**Densities of states near the Fermi level of crystals that contain tin**

For 6 crystals that contain tin, the table reports densities of states near the Fermi level as obtained from calculations with PBEsol. These calculations were carried out in GPAW 26.7.0 with local orbitals. All calculations start from structures that had been relaxed with PBE. Unlike the other columns, the mean atomic mass comes from the formula alone.

```
crystal  structure  mean atomic mass (u)  DOS within 0.2 eV of the Fermi level (states/eV per atom)
HfSnPbC       P3m1                 129.1                                                       0.65
GeSn3C2       P3m1                  75.5                                                       0.23
CuAuSn2      P-3m1                 124.5                                                       0.34
PtSnPbC       P3m1                 133.3                                                       0.46
GeSnPbC       P3m1                 102.6                                                       0.31
BaSn          Cmcm                 128.0                                                       0.43
```

Where the mean atomic mass is higher, the density of states near the Fermi level is usually higher as well. The trend does not hold for PtSnPbC relative to HfSnPbC. The mean atomic mass is higher for PtSnPbC (133.3 u) than for HfSnPbC (129.1 u). The density of states near the Fermi level of PtSnPbC (0.46 states/eV per atom) is nonetheless lower than that of HfSnPbC (0.65 states/eV per atom). At 0.65 states/eV per atom, the density of states near the Fermi level of HfSnPbC is the highest in the set. At 0.23 states/eV per atom, that of GeSn3C2 is the lowest.